**Calculated formation energy, elastic constant C44 and maximum zone-centre phonon frequency without LO shift of crystals that contain germanium**

Below are calculated values of the formation energy, elastic constant C44 and maximum zone-centre phonon frequency without LO shift for 12 crystals that contain germanium. The method is SevenNet-l3i5, and the program is SevenNet.

| crystal | structure | formation energy (eV/atom) | C44 (GPa) | max. phonon at Γ, no LO shift (cm⁻¹) |
|---|---|---|---|---|
| Ge3Sn4Pb | P3m1 | 0.07 | 9.08 | 204.9 |
| SrMgGe | half-Heusler | −0.44 | 10.10 | 178.5 |
| CuAu2Ge3 | P-3m1 | 0.04 | 11.85 | 201.8 |
| ScCdGe | P6_3mc | −0.38 | 28.57 | 187.7 |
| TaNb3In2Ge4Sb2 | I4mm | −0.16 | 33.82 | 274.8 |
| NiIrRu2Ge2 | P-4m2 | −0.15 | 34.81 | 257.9 |
| PdIrGe | P-62m | −0.32 | 36.44 | 267.8 |
| Zn4SiGeO8 | P3m1 | −1.67 | 36.70 | 866.9 |
| Ru4SiGe3 | R3 | −0.38 | 38.82 | 396.6 |
| NiPdGe | P-62m | −0.43 | 47.78 | 251.2 |
| Cd2GeSnO6 | R3 | −1.36 | 68.03 | 667.9 |
| Ga2CdGeN4 | I-4 | −0.19 | 108.39 | 656.5 |

Of all crystals in the table, Ga2CdGeN4 has the highest elastic constant C44, at 108.39 GPa. The lowest elastic constant C44 belongs to Ge3Sn4Pb, at 9.08 GPa. The elastic constant C44 and the maximum zone-centre phonon frequency without LO shift tend to rise together. Where the elastic constant C44 is higher, the maximum zone-centre phonon frequency without LO shift is mostly higher too.

Compare NiPdGe with TaNb3In2Ge4Sb2. The elastic constant C44 is higher for NiPdGe (47.78 GPa) than for TaNb3In2Ge4Sb2 (33.82 GPa). Still, the maximum zone-centre phonon frequency without LO shift of NiPdGe is lower, at 251.2 cm⁻¹ against 274.8 cm⁻¹. The mean elastic constant C44 is 68.33 GPa for the 3 crystals that contain cadmium. It is 28.82 GPa for the remaining crystals.